Values of bulk modulus, transverse speed of sound and Poisson's ratio calculated for crystals that contain hydrogen

The 10 crystals that contain hydrogen in the table were treated with PET-OMAD-S in UPET, and their bulk modulus, transverse speed of sound and Poisson's ratio are given as calculated.

| crystal | bulk modulus (GPa) | transverse speed of sound (km/s) | Poisson's ratio |
|---|---|---|---|
| CsH (rock salt) | 9.3 | 1.35 | 0.2129 |
| RbH (rock salt) | 15.3 | 1.81 | 0.2527 |
| Ba2HgH6 (I4/mmm) | 33.6 | 1.83 | 0.2428 |
| Sr5Ge3H (I4/mcm) | 32.5 | 2.18 | 0.2367 |
| K6ZnCdH10 (I-42m) | 16.4 | 2.33 | 0.2030 |
| KH (rock salt) | 14.1 | 2.67 | 0.1951 |
| SrGa2H2 (P-3m1) | 45.8 | 2.71 | 0.1796 |
| NaLi3H4 (Pm-3m) | 39.1 | 4.66 | 0.2596 |
| Li6H5F (C2/m) | 48.1 | 6.19 | 0.1495 |
| LiH (rock salt) | 37.3 | 6.67 | 0.1230 |

Ordered by bulk modulus, the crystals fall roughly into the same order of transverse speed of sound. The trend does not hold for Ba2HgH6 relative to KH. The bulk modulus is higher for Ba2HgH6 (33.6 GPa) than for KH (14.1 GPa), while the transverse speed of sound is lower for Ba2HgH6 (1.83 km/s) than for KH (2.67 km/s). The lowest bulk modulus, 9.3 GPa, belongs to CsH, and the highest, 48.1 GPa, to Li6H5F.